## Crystals of space group Pm-3m that contain nitrogen: elastic constant C44, longitudinal speed of sound and lattice parameter a

Here are elastic constant C44, longitudinal speed of sound and lattice parameter a for 17 crystals of space group Pm-3m that contain nitrogen. None of these are measured. They were calculated with PET-OMat-S in UPET 0.3.1.

```
crystal  C44 (GPa)  longitudinal speed of sound (km/s)   a (Å)
Ca3GeN        37.9                               5.795  4.8225
ZnMo3N        77.4                               6.533  4.0951
GaCd3N         9.7                               3.329  4.6568
Zr3WN4        73.4                               6.657  4.5293
ZnCo3N        82.2                               6.246  3.7441
Sc4CN3       116.2                               8.981  4.5587
MgIr3N        72.3                               4.771  4.1037
Nb4CN3        69.9                               7.331  4.4686
TlCo3N        74.2                               5.031  3.8899
Sc3SnN        65.0                               6.203  4.4641
Ti3NbN4      119.5                               8.768  4.3131
YSc3N         37.4                               5.090  4.6518
Hf3VN4       110.5                               6.134  4.4714
TlMo3N        86.1                               5.623  4.1941
MnIr3N        66.8                               4.540  4.0858
Sc3InN        86.5                               6.639  4.4727
Ni3AgN        54.9                               5.519  3.8196
```

Lattice parameter a does not tell us much about elastic constant C44 here. There is no clear pattern. For the 4 crystals that contain scandium, the mean lattice parameter a comes to 4.5368 Å. For all other crystals, it comes to 4.2457 Å.